Crystals of space group Pmmm that contain gallium: calculated minimum optical phonon frequency, volume per atom and maximum zone-centre phonon frequency without LO shift

This table holds calculated values, not measured ones: the minimum optical phonon frequency, volume per atom and maximum zone-centre phonon frequency without LO shift of 6 crystals of space group Pmmm that contain gallium, obtained with PBEsol in VASP.

| crystal | min. optical phonon at Γ (cm⁻¹) | volume per atom (Å³) | max. phonon at Γ, no LO shift (cm⁻¹) |
|---|---|---|---|
| Ti2AlGa | 148 | 15.407 | 323.5 |
| LiGaS2 | −160 | 21.520 | 355.0 |
| Sc2GaInN4 | −51 | 11.172 | 618.2 |
| Sc2AlGaN4 | 60 | 10.200 | 698.8 |
| MnGaNiRh | 138 | 12.694 | 269.9 |
| YSc2GaN4 | −118 | 11.600 | 608.3 |

On the whole, the volume per atom is smaller where the maximum zone-centre phonon frequency without LO shift is higher, though not in every case. Compare LiGaS2 with MnGaNiRh. Although LiGaS2 has the higher maximum zone-centre phonon frequency without LO shift, 355.0 cm⁻¹ against 269.9 cm⁻¹, its volume per atom of 21.520 Å³ is larger than that of MnGaNiRh, 12.694 Å³. I find the largest volume per atom for LiGaS2, 21.520 Å³, and the smallest for Sc2AlGaN4, 10.200 Å³.

In the table below I list a negative frequency wherever the calculation gave an imaginary one. An imaginary frequency means that the structure is not stable in this form.